### Surface energy and work function across films with (10-11) faces

For 10 films with (10-11) faces I calculated the surface energy and work function with PBE, using VASP, and collected the results in the table below.

```
crystal          crystal structure    film  surface energy (J/m²)  work function (eV)
Ga3Ge2(10-11)                 R-3m   5.3 Å                   0.32                4.03
SrAl2Si2(10-11)              P-3m1  13.1 Å                   0.88                4.12
Al3Cu2(10-11)                 R-3m   9.8 Å                   1.05                4.23
FeCu4(10-11)                  R-3m   6.6 Å                   1.63                4.45
Cu(10-11)                      hcp   9.8 Å                   1.38                4.58
Ni3S2(10-11)                   R32   8.1 Å                   0.66                4.63
Ag2Au(10-11)             CdI2 type   7.2 Å                   0.73                4.77
Ni6MoSi6(10-11)             P6/mmm  11.0 Å                   1.76                4.94
AgAu(10-11)                   R-3m   5.0 Å                   0.78                4.97
CuAu4(10-11)                  R-3m   7.6 Å                   0.90                5.04
```

Sorting by work function doesn't put the surface energy values in any recognisable order for this table. The mean work function is 4.93 eV for the 3 crystals that contain gold and 4.43 eV for all the others. With a work function of 4.94 eV for Ni6MoSi6(10-11) and 4.97 eV for AgAu(10-11), the two are close in that respect, yet the surface energy is quite different (1.76 J/m² versus 0.78 J/m²). If you sort by work function, CuAu4(10-11) comes out on top with 5.04 eV and Ga3Ge2(10-11) at the bottom with 4.03 eV.